### Crystals of two elements, calculated volume per atom and density

Set: 12 crystals of two elements. Quantities: volume per atom and density. Source: BLYP+D3(BJ) calculations in GPAW. The column of mean atomic mass needs no calculation. The formula fixes it.

```json
[
  {"crystal": "CdSe (wurtzite)", "mean atomic mass (u)": 96, "volume per atom (Å³)": 28.5, "density (g/cm³)": 5.6},
  {"crystal": "SnSe2 (CdI2 type)", "mean atomic mass (u)": 92, "volume per atom (Å³)": 25.6, "density (g/cm³)": 6.0},
  {"crystal": "MoTe2 (P6_3/mmc)", "mean atomic mass (u)": 117, "volume per atom (Å³)": 24.1, "density (g/cm³)": 8.0},
  {"crystal": "ZrSe2 (CdI2 type)", "mean atomic mass (u)": 83, "volume per atom (Å³)": 24.0, "density (g/cm³)": 5.8},
  {"crystal": "SnS2 (CdI2 type)", "mean atomic mass (u)": 61, "volume per atom (Å³)": 22.1, "density (g/cm³)": 4.6},
  {"crystal": "GaP (wurtzite)", "mean atomic mass (u)": 50, "volume per atom (Å³)": 20.7, "density (g/cm³)": 4.0},
  {"crystal": "MoSe2 (P6_3/mmc)", "mean atomic mass (u)": 85, "volume per atom (Å³)": 19.7, "density (g/cm³)": 7.1},
  {"crystal": "NbW (rock salt)", "mean atomic mass (u)": 138, "volume per atom (Å³)": 18.5, "density (g/cm³)": 12.4},
  {"crystal": "TaS2 (P6_3/mmc)", "mean atomic mass (u)": 82, "volume per atom (Å³)": 18.1, "density (g/cm³)": 7.5},
  {"crystal": "MgSi (P4/mmm)", "mean atomic mass (u)": 26, "volume per atom (Å³)": 16.3, "density (g/cm³)": 2.7},
  {"crystal": "NiO (rock salt)", "mean atomic mass (u)": 37, "volume per atom (Å³)": 9.4, "density (g/cm³)": 6.6},
  {"crystal": "MgO (rock salt)", "mean atomic mass (u)": 20, "volume per atom (Å³)": 9.1, "density (g/cm³)": 3.7}
]
```

In most cases, where the mean atomic mass is higher, the volume per atom is larger. Compare NbW and ZrSe2. NbW has the higher mean atomic mass, 138 u against 83 u. Its volume per atom, 18.5 Å³, is still smaller than the 24.0 Å³ of ZrSe2. The same break in the trend appears for MoSe2 and SnS2. The mean atomic mass of MoSe2 (85 u) is higher than that of SnS2 (61 u). Even so, the volume per atom of MoSe2 (19.7 Å³) is smaller than that of SnS2 (22.1 Å³). Top of the range in volume per atom: CdSe, 28.5 Å³. Bottom: MgO, 9.1 Å³. Among the 4 crystals that contain selenium, the mean volume per atom is 24.4 Å³. Among the others it is 17.3 Å³.